### Shear modulus and transverse speed of sound across crystals that contain zinc

Shear modulus and transverse speed of sound, calculated with PET-OMat-S in UPET, for 16 crystals that contain zinc. Values are below.

| crystal | structure | shear modulus (GPa) | transverse speed of sound (km/s) |
|---|---|---|---|
| MgZnCd3Te4Se | C222 | 14.8 | 1.71 |
| ZnCdHg2Te4 | I-42m | 15.2 | 1.53 |
| Zn2Cd2Te3Se | P3m1 | 15.7 | 1.71 |
| Zn2CdHgTe4 | I-4 | 17.2 | 1.69 |
| Zn2CdHgTe2Se2 | Pc | 18.0 | 1.74 |
| Zn2HgTe2Se | I-4m2 | 19.8 | 1.79 |
| ZnCuS2 | P-4m2 | 20.1 | 2.18 |
| Zn5HgTe5S | Cm | 20.1 | 1.88 |
| ZnCr4NiSe8 | F-43m | 28.3 | 2.25 |
| LiY2ZnIn2 | P-6m2 | 29.2 | 2.27 |
| GdZn | CsCl type | 30.0 | 1.96 |
| ZnCo3F8 | P2/m | 35.5 | 2.81 |
| MnZn6O8 | Fm-3m | 55.5 | 3.06 |
| ZnNiSi2O6 | C2/c | 55.8 | 3.70 |
| HfZnGa2N4 | I-42m | 65.8 | 3.03 |
| ZnBeGe2N4 | I-4 | 114.4 | 4.59 |

For transverse speed of sound, ZnBeGe2N4 is at the top with 4.59 km/s and ZnCdHg2Te4 at the bottom with 1.53 km/s. Trend: higher transverse speed of sound, higher shear modulus. It holds for most rows, not all. Not all pairs follow. For ZnCr4NiSe8, transverse speed of sound is 2.25 km/s and shear modulus is 28.3 GPa. For GdZn, transverse speed of sound is 1.96 km/s and shear modulus is 30.0 GPa. So the higher transverse speed of sound comes with the lower shear modulus here.